**Comparing crystals that contain tellurium by effective hole mass and bulk modulus**

Below are 6 crystals that contain tellurium with their effective hole mass and bulk modulus, as calculated in the unnamed code with r2SCAN+D4.

<table>
<tr><th>crystal</th><th>structure</th><th>hole mass (mₑ)</th><th>bulk modulus (GPa)</th></tr>
<tr><td>Ga2TeSe</td><td>P-6m2</td><td>0.23</td><td>27.3</td></tr>
<tr><td>Ga4TeSe2S</td><td>P3m1</td><td>0.28</td><td>29.6</td></tr>
<tr><td>Al4TeSe2S</td><td>P3m1</td><td>0.32</td><td>28.4</td></tr>
<tr><td>AlGaTeSe</td><td>P3m1</td><td>0.35</td><td>26.9</td></tr>
<tr><td>Al2TeSe</td><td>P-6m2</td><td>0.45</td><td>26.0</td></tr>
<tr><td>Cs6TeSF2</td><td>Fm-3m</td><td>1.10</td><td>19.8</td></tr>
</table>

On the whole, the effective hole mass and the bulk modulus move in opposite directions: a larger effective hole mass tends to come with a lower bulk modulus. The trend breaks for Ga4TeSe2S and Ga2TeSe. Ga4TeSe2S has an effective hole mass of 0.28 mₑ and Ga2TeSe one of 0.23 mₑ, yet the bulk modulus is 29.6 GPa for Ga4TeSe2S and 27.3 GPa for Ga2TeSe, so higher for Ga4TeSe2S. Crystals that contain gallium (3 of them) have a mean bulk modulus of 27.9 GPa, compared with 24.7 GPa for the others.